### A table of maximum shift of a host atom, outward shift of the neighbours and defect formation energy for silicon vacancies

The maximum shift of a host atom, outward shift of the neighbours and defect formation energy shown below were not measured but calculated, with PET-OMat-S in UPET, for 7 silicon vacancies.

```
crystal,crystal structure,defect,max. shift of a host atom (Å),mean outward shift of neighbours (Å),defect formation energy (eV)
Cr2MoSi6,C222,"Si vacancy (next to 2 Cr, 3 Mo and 5 Si), cell of 35 atoms",0.14,-0.04,0.830
Si3Ge4Sn,P-4m2,"Si vacancy (site 2 of 2), cell of 31 atoms",0.20,-0.19,2.365
CoIrSi4,R-3m,"Si vacancy (10-fold site), cell of 23 atoms",0.25,-0.04,1.985
BaSi2,CdI2 type,"Si vacancy, cell of 53 atoms",0.25,-0.15,0.688
SiGe,Imm2,"Si vacancy (site 4 of 5), cell of 29 atoms",0.26,-0.22,3.119
Si3N4,Fd-3m,"Si vacancy (4-fold site), cell of 27 atoms",0.34,0.32,9.280
Si7Ge,P-43m,"Si vacancy (next to 1 Ge and 3 Si), cell of 31 atoms",0.58,-0.27,3.442
```

There is a clear trend between the defect formation energy and the maximum shift of a host atom. On the whole, the crystals with a higher defect formation energy also show a larger maximum shift of a host atom. The comparison of the Si vacancy in Si3Ge4Sn with the Si vacancy in BaSi2 goes against the trend. Although the Si vacancy in Si3Ge4Sn has the higher defect formation energy of the two, 2.365 eV rather than 0.688 eV, its maximum shift of a host atom is smaller: 0.20 Å against 0.25 Å.

The defects considered are neutral, and each energy is given for atoms that are exchanged with the pure elements.